# The lattice parameter a and maximum atomic spin moment of crystals of space group I4/mcm that contain oxygen

Here we compare 6 crystals of space group I4/mcm that contain oxygen by their lattice parameter a and maximum atomic spin moment. The values are not measured but calculated, with r2SCAN in VASP.

```
crystal,a (Å),max. spin moment of an atom (μB)
CaRuO3,5.39,1.44
EuTiO3,5.47,6.41
MnCdO3,5.21,2.80
RuPbO3,5.55,1.35
SrRuO3,5.52,1.43
VCdO3,5.31,1.04
```

The lattice parameter a ranges from 5.21 Å for MnCdO3 to 5.55 Å for RuPbO3. The lattice parameter a and the maximum atomic spin moment of these crystals do not appear to be related in any clear way. Among the crystals listed, 3 contain ruthenium. Their lattice parameter a averages 5.49 Å, compared with 5.33 Å for the others.